**Change in volume per atom and distance to the site's neighbours of point defects in crystals that contain zirconium**

The table holds 11 point defects in crystals that contain zirconium. It lists their change in volume per atom and distance to the site's neighbours. SevenNet 0.13.0 was used to compute these with SevenNet-0.

```
crystal,crystal structure,defect,change in volume (%),mean distance to neighbours (Å)
Zr2InN,P6_3/mmc,"Cd-doped, cell of 32 atoms",0.08,3.24
ZrN,rock salt,25% C,1.88,2.32
Zr5Pb3,P6_3/mcm,5% Hf,-0.21,3.03
Zr2TiN3,I4/mmm,"Bi-doped, cell of 30 atoms",2.34,2.49
Zr6CN5,Cmmm,20% O,0.18,2.35
ZrCo2,cubic Laves,"Ir-doped, cell of 24 atoms",1.24,2.53
ZrHfCo4Si4,Cmmm,8.33% Ge,0.81,2.32
ZrTaC2,R-3m,12.5% W,-0.30,2.24
Zr3Hf2N5,C2/m,20% C,1.43,2.29
Zr2Ni,I4/mcm,12.5% Pt,1.69,2.82
ZrHfSi2O8,I-4m2,"Ta-doped, cell of 48 atoms",-0.38,2.15
```

The largest change in volume per atom belongs to Bi-doped Zr2TiN3, with 2.34 %. The smallest belongs to Ta-doped ZrHfSi2O8, with -0.38 %. No clear link between the change in volume per atom and the distance to the site's neighbours appears in this table.